The table below lists the calculated substitution energy and density of states near the Fermi level of 12 point defects in crystals that contain tungsten. All values were obtained with r2SCAN in VASP.

| crystal | crystal structure | defect | substitution energy (eV) | DOS within 0.4 eV of the Fermi level (states/eV per atom) |
|---|---|---|---|---|
| Nb4WMo3 | P4/mmm | Ta-doped, cell of 32 atoms | 0.3 | 0.74 |
| W2Mo3Si3 | Ibam | Bi-doped, cell of 32 atoms | 5.9 | 0.58 |
| TaW2C | R-3m | Bi-doped, cell of 28 atoms | 2.1 | 0.49 |
| VWN2 | Imm2 | Nb-doped, cell of 32 atoms | 0.5 | 0.48 |
| ZrW2 | cubic Laves | Nb-doped, cell of 24 atoms | 0.3 | 0.48 |
| TaWO4 | Cmmm | N-doped, cell of 24 atoms | 2.5 | 0.42 |
| ZrWN2 | P-6m2 | Bi-doped, cell of 32 atoms | 8.2 | 0.41 |
| W2N3 | – | C-doped, sheet, cell of 35 atoms | 2.3 | 0.35 |
| NbW2S6 | – | Bi-doped, sheet, cell of 45 atoms | 2.6 | 0.30 |
| W4Si5Ge3 | Amm2 | Al-doped, cell of 24 atoms | -0.8 | 0.19 |
| WB3 | R-3m | Al-doped, cell of 32 atoms | 3.8 | 0.11 |
| ReW2O9 | Cmmm | Ta-doped, cell of 24 atoms | -2.0 | 0.08 |

Within this table, the density of states near the Fermi level and the substitution energy show no clear relation to each other. Among these crystals, Bi-doped ZrWN2 has the highest substitution energy at 8.2 eV, while Ta-doped ReW2O9 has the lowest at -2.0 eV.

All defects considered are neutral, with energies given for atoms exchanged with the pure elements.